**Results for crystals that contain titanium: density of states near the Fermi level, volume per atom and formation energy**

The table below lists the density of states near the Fermi level, volume per atom and formation energy of 17 crystals that contain titanium, as they were calculated with PBEsol in VASP.

```
crystal           DOS within 0.2 eV of the Fermi level (states/eV per atom)  volume per atom (Å³)  formation energy (eV/atom)
TiAl3N4 (Pm-3m)                                                        0.17                 8.653                       -1.40
TiTaN2 (P4/mmm)                                                        0.45                 9.953                       -1.55
TiTaWC3 (P3m1)                                                         0.34                10.372                       -0.53
TiVWC2 (R3m)                                                           0.44                10.914                       -0.52
TiWO5 (Pm)                                                             0.09                11.880                       -2.50
TiAl2Co2 (I4mm)                                                        0.72                12.444                       -0.52
TiCoNi2Si4 (Pm)                                                        0.57                12.517                       -0.47
Ti3AlNi4 (Im-3m)                                                       1.17                12.807                       -0.44
TiV2Si6 (C222)                                                         0.33                12.888                       -0.62
TiCo (P4/nmm)                                                          1.17                12.974                       -0.17
TiNbMoSi6 (P2)                                                         0.34                13.799                       -0.64
Ti2CuW2 (Cm)                                                           1.03                15.091                        0.10
TiPdGe (P-62m)                                                         0.49                15.247                       -0.75
Ti4PC (I-4m2)                                                          0.80                15.272                       -0.54
TiNb2Re (P2/m)                                                         1.02                16.149                       -0.17
Ti7V (P-6m2)                                                           1.35                16.243                        0.06
SrTiNi2Sb2 (R3m)                                                       0.29                20.709                       -0.63
```

The values of the formation energy spanned the range between TiWO5, with -2.50 eV/atom, and Ti2CuW2, with 0.10 eV/atom. Where the density of states near the Fermi level was higher, the formation energy was mostly higher too. One exception was TiTaN2: its density of states near the Fermi level was higher than that of TiV2Si6 (0.45 states/eV per atom against 0.33 states/eV per atom), yet its formation energy, -1.55 eV/atom, was lower than the -0.62 eV/atom of TiV2Si6. TiPdGe and TiTaWC3 also ran against the tendency. TiPdGe had the higher density of states near the Fermi level, 0.49 states/eV per atom against 0.34 states/eV per atom, but its formation energy was lower, -0.75 eV/atom compared with -0.53 eV/atom.

Such calculations left open whether all these crystals could be made. Some of them had never existed except on paper.